## Table of formation energy, volume per atom, band gap and density, crystals that contain rubidium

The table holds calculated formation energy, volume per atom, band gap and density of 9 crystals that contain rubidium. Method: PBEsol. Program: VASP. PBEsol usually gives band gaps below the measured values.

```
crystal,formation energy (eV/atom),volume per atom (Å³),band gap (eV),density (g/cm³)
RbSn2As3O12 (R-3),-1.52,14.80,2.6,4.609
Rb2NiF6 (Fm-3m),-2.23,16.43,1.7,3.859
RbNaMgF4 (P4/mmm),-2.89,16.85,5.0,2.938
Rb2Al2As2O7 (Imm2),-2.17,17.92,3.5,3.469
CsRbSnF6 (P-3m1),-2.77,18.04,5.4,4.614
Rb4Au7Sn2 (R-3m),-0.29,29.76,0.0,8.404
Rb2LiBiCl6 (P4/mmm),-1.55,30.22,1.5,3.295
RbKPtI6 (F-43m),-0.97,38.01,0.2,5.247
RbI (CsCl type),-1.62,41.32,3.4,4.267
```

CsRbSnF6 has the largest band gap in the table, 5.4 eV. The smallest band gap belongs to Rb4Au7Sn2, with 0.0 eV. Where the band gap is larger, the formation energy is mostly lower. RbI does not follow this. Its band gap is larger than that of Rb2NiF6, 3.4 eV against 1.7 eV. Yet its formation energy is higher: -1.62 eV/atom against -2.23 eV/atom. The crystals that contain fluorine number 3. Their band gap is 4.0 eV on average, against 1.9 eV for the others.